For 16 crystals of 5 elements, the volume per atom, effective electron mass, band gap and formation energy given below were calculated at the PBEsol level using VASP. Measured band gaps are usually larger than those calculated with PBEsol.

```
crystal               volume per atom (Å³)  electron mass (mₑ)  band gap (eV)  formation energy (eV/atom)
Cs2Mg2I3Br2Cl (Pm)                  35.810                0.29          3.533                     -1.6670
Y2Al3GaIn2O12 (R3)                  11.039                0.34          3.155                     -2.6444
ZrHfTiSnO8 (C222)                   13.328                1.96          3.064                     -2.9817
Mg3Zn2BeCd2S8 (Cmm2)                20.964                0.21          2.332                     -1.0014
Sc2AlGa3PN5 (P3)                    13.251                0.44          2.281                     -1.0422
YSc3In2B3N9 (P31m)                  11.067                1.19          1.880                     -0.8057
BaSrTiPbO6 (F-43m)                  13.725                0.37          1.699                     -2.4878
YSc3Al3In2N9 (P31m)                 10.878                0.50          1.528                     -1.2307
Mg5Zn3TeSeS6 (Cm)                   22.759                0.20          1.287                     -1.0663
Na4Zn4SiSe2C (I4mm)                 19.316                1.04          0.875                     -0.1787
Ca2MgHgI2N2 (Cmm2)                  25.669                0.40          0.813                     -0.7309
Y2ScAlInN5 (Imm2)                   12.291                0.32          0.761                     -1.2644
Cs2SnPbI4Br2 (Pmmm)                 44.867                0.12          0.492                     -1.2086
Cd4SiGe3As4P4 (P1)                  23.224                0.05          0.450                     -0.0853
Mg5Cd6HgTe6S6 (P31m)                28.731                0.14          0.444                     -0.6465
AgAu3Hg4Te4I4 (Pm)                  32.412                0.21          0.434                     -0.1801
```

Of all entries, the effective electron mass is largest for ZrHfTiSnO8, at 1.96 mₑ, and smallest for Cd4SiGe3As4P4, at 0.05 mₑ. Volume per atom and effective electron mass broadly run against each other in this set, with a larger volume per atom usually matched by a smaller effective electron mass. The tendency does not hold for Na4Zn4SiSe2C compared with Y2Al3GaIn2O12. Although the volume per atom of Na4Zn4SiSe2C is larger, 19.316 Å³ as opposed to 11.039 Å³, its effective electron mass of 1.04 mₑ is larger than the 0.34 mₑ of Y2Al3GaIn2O12. Of the crystals listed, 3 contain oxygen. Their mean effective electron mass is 0.89 mₑ, while that of the others is 0.39 mₑ. Y2Al3GaIn2O12 and YSc3In2B3N9 have nearly the same volume per atom (11.039 Å³ and 11.067 Å³) but clearly different values of effective electron mass (0.34 mₑ and 1.19 mₑ).